## Worked example: volume per atom and formation energy of crystals that contain gallium

Using UPET at the PET-OMAD-S level, we computed the volume per atom and formation energy of 10 crystals that contain gallium. The table collects these results. Mind that the mean atomic mass was not calculated in the same sense as the other columns: it is fixed by the chemical formula.

| crystal | volume per atom (Å³) | formation energy (eV/atom) | mean atomic mass (u) |
|---|---|---|---|
| YAl2GaN4 (C2/m) | 10.117 | -1.0689 | 33.6 |
| Al2Ga2AsN3 (Pm) | 13.351 | -0.6162 | 38.8 |
| AlGa5PN5 (P3m1) | 12.402 | -0.5914 | 39.7 |
| SrCaGa8 (Cmmm) | 20.085 | -0.4119 | 68.5 |
| AlGa5As6 (Cm) | 22.760 | -0.3258 | 68.8 |
| Ga6SbAs2P3 (P3m1) | 22.233 | -0.2874 | 65.2 |
| Ga4SbAs2P (Cm) | 23.353 | -0.2591 | 72.7 |
| GaIn7As4P4 (Pmm2) | 26.059 | -0.2098 | 81.1 |
| AlGa (R-3m) | 16.673 | 0.0186 | 48.4 |
| LiGaC (half-Heusler) | 10.037 | 0.1051 | 29.6 |

No crystal in the table exceeds LiGaC in formation energy (0.1051 eV/atom), and none falls below YAl2GaN4 (-1.0689 eV/atom). In this table the formation energy and the volume per atom show no clear relation to each other.